### Elastic constant C13 and density of crystals that contain yttrium

In this example we look at 16 crystals that contain yttrium. For each of them the table gives the elastic constant C13 and density, all calculated with PET-MAD-S 1.6 using UPET.

| crystal | structure | C13 (GPa) | density (g/cm³) |
|---|---|---|---|
| YSc2As3 | P4/mmm | 33.8 | 5.07 |
| YSc2In2N5 | R3m | 87.1 | 6.39 |
| Ca2Y2Bi2C | P-6m2 | 32.4 | 5.41 |
| Y3Ag3SiPb2 | P-62m | 52.6 | 8.28 |
| YAlAg2H8 | I-4 | 43.3 | 4.52 |
| Cs2YAgCl6 | P4/mmm | 7.2 | 3.51 |
| LiYS2 | R-3m | 22.3 | 3.25 |
| Y2ScAlN4 | R3m | 78.6 | 5.20 |
| YAgSi | P-62m | 59.0 | 6.20 |
| YHfCu2Si4 | P4mm | 81.2 | 6.41 |
| Y5Si3Ge | P6_3/mcm | 30.3 | 4.67 |
| Y4GaN5 | R-3m | 76.4 | 6.05 |
| Y2Hf3PC4 | R3m | 81.0 | 8.78 |
| YSc2In3N6 | P3m1 | 88.3 | 6.76 |
| Y2PdPtBi2 | R3m | 63.5 | 9.96 |
| Y2CF | R-3m | 22.2 | 5.25 |

Reading down the column, we find that the density is highest for Y2PdPtBi2, at 9.96 g/cm³, and lowest for LiYS2, at 3.25 g/cm³. There is a clear trend between the elastic constant C13 and the density. On the whole, the crystals with a higher elastic constant C13 also show a higher density. We should not expect the rule to hold for every pair. For YSc2In2N5 and Y2PdPtBi2, the elastic constant C13 values are 87.1 GPa and 63.5 GPa, so YSc2In2N5 has the higher one, but the density values are 6.39 g/cm³ and 9.96 g/cm³, and the density of YSc2In2N5 is lower.

We should add that calculations alone do not show whether all of these crystals can be made. Several of them are so far purely theoretical.